Calculated mean nearest-neighbour distance, band gap and density of crystals that contain tin

You'll find 9 crystals that contain tin listed below together with their mean nearest-neighbour distance, band gap and density, each calculated with PBE+D3(BJ) using CP2K 2026.2.

| crystal | mean nearest-neighbour distance (Å) | band gap (eV) | density (g/cm³) |
|---|---|---|---|
| MgSnO3 (R-3) | 2.060 | 2.39 | 5.4 |
| SnSiO4 (I4_1md) | 1.818 | 2.06 | 5.7 |
| SrSnO3 (P6_3/mmc) | 2.264 | 2.03 | 5.4 |
| MgZnSn2O6 (R3) | 2.053 | 1.69 | 6.0 |
| Si4SnC5 (P3m1) | 1.898 | 1.10 | 4.2 |
| Cu2ZnSnSe4 (I-42m) | 2.434 | 0.00 | 5.6 |
| Sn2BrNF4 (Pmmm) | 2.186 | 0.00 | 3.8 |
| CuAuSn2 (P-31m) | 2.712 | 0.00 | 9.8 |
| AlCu5AgSn (R3m) | 2.492 | 0.00 | 8.4 |

If you compare two crystals, the one with the larger mean nearest-neighbour distance usually has the smaller band gap. There are exceptions, such as MgSnO3 compared with Si4SnC5. The mean nearest-neighbour distance is larger for MgSnO3, at 2.060 Å rather than 1.898 Å, and yet the band gap is larger, at 2.39 eV rather than 1.10 eV. Averaged over the 4 crystals that contain oxygen, the band gap is 2.04 eV. For the others it is 0.22 eV.

With PBE+D3(BJ), calculated band gaps usually fall short of the measured ones.